## Crystals of four elements: formation energy and density of states near the Fermi level

Calculated with PBEsol in VASP: formation energy and density of states near the Fermi level of 12 crystals of four elements.

| crystal | formation energy (eV/atom) | DOS within 0.2 eV of the Fermi level (states/eV per atom) |
|---|---|---|
| Cd2Sn2Te3S (Pmmm) | -0.3096 | 0.22 |
| NaLaTi2Se6 (P4/mmm) | -1.1546 | 0.36 |
| TiAl4CoNi2 (Pmmm) | -0.4841 | 0.67 |
| Zr2Ru3MoSi3 (Amm2) | -0.7930 | 0.58 |
| Ti2V2WC5 (R-3m) | -0.6018 | 0.34 |
| LaFePS (P4/nmm) | -1.1840 | 0.55 |
| ZrTaAlC (P-6m2) | -0.6542 | 0.37 |
| CaNi4Si2Pb (P-6m2) | -0.3871 | 0.66 |
| K2AgWCl6 (Fm-3m) | -1.0323 | 1.27 |
| SrZrTi2O6 (P4/mmm) | -2.9137 | 0.48 |
| MgCdB2C2 (Pmm2) | 0.3106 | 0.17 |
| Mg4PbBi2P2 (P4/mmm) | -0.1579 | 0.60 |

1.27 states/eV per atom for K2AgWCl6 is the highest density of states near the Fermi level listed. The lowest is 0.17 states/eV per atom, for MgCdB2C2. Here the density of states near the Fermi level varies without a clear connection to the formation energy. Averaged over the 3 crystals that contain carbon, the density of states near the Fermi level comes to 0.29 states/eV per atom. Over the others it comes to 0.60 states/eV per atom. Not all of these crystals need be possible to make, and such calculations do not settle it. Some exist only on paper.